**Crystals of space group P3m1 that contain sulfur and their calculated minimum direct gap and mean nearest-neighbour distance**

The table below lists the minimum direct gap and mean nearest-neighbour distance of 13 crystals of space group P3m1 that contain sulfur, as calculated with r2SCAN+D4 in the unnamed code. It should be kept in mind that the mean atomic mass follows from the formula alone and is not a computed result.

| crystal | minimum direct gap (eV) | mean atomic mass (u) | mean nearest-neighbour distance (Å) |
|---|---|---|---|
| MgCdS2 | 2.527 | 50.21 | 2.468 |
| Zn4SeS3 | 2.184 | 54.58 | 2.338 |
| Cd4SeS3 | 1.211 | 78.10 | 2.549 |
| GaInSeS | 1.065 | 73.89 | 2.493 |
| Al4Te2SeS | 1.749 | 59.27 | 2.518 |
| Al4Se3S | 2.736 | 47.11 | 2.411 |
| Zn3In2S6 | 0.325 | 56.19 | 2.369 |
| In4Se3S | 0.922 | 91.03 | 2.616 |
| Ga4Se3S | 1.571 | 68.48 | 2.420 |
| Ga3InSe2S2 | 1.526 | 68.26 | 2.441 |
| Ga3InS4 | 1.802 | 56.53 | 2.379 |
| Zn3CdS4 | 2.145 | 54.60 | 2.346 |
| Ga4TeSe2S | 1.104 | 74.56 | 2.452 |

In most cases, the crystals whose mean atomic mass is higher are also those whose mean nearest-neighbour distance is larger. The tendency does not hold in every case. Compare Ga3InS4 and MgCdS2: the former has the higher mean atomic mass (56.53 u against 50.21 u), but its mean nearest-neighbour distance is smaller (2.379 Å against 2.468 Å). The series Al4Se3S 2.411 Å, Ga4Se3S 2.420 Å, In4Se3S 2.616 Å differs only in one element, taken from successive rows of the same group. Along it, the mean nearest-neighbour distance increases throughout. Of the crystals in the table, In4Se3S has the largest mean nearest-neighbour distance, at 2.616 Å, and Zn4SeS3 the smallest, at 2.338 Å.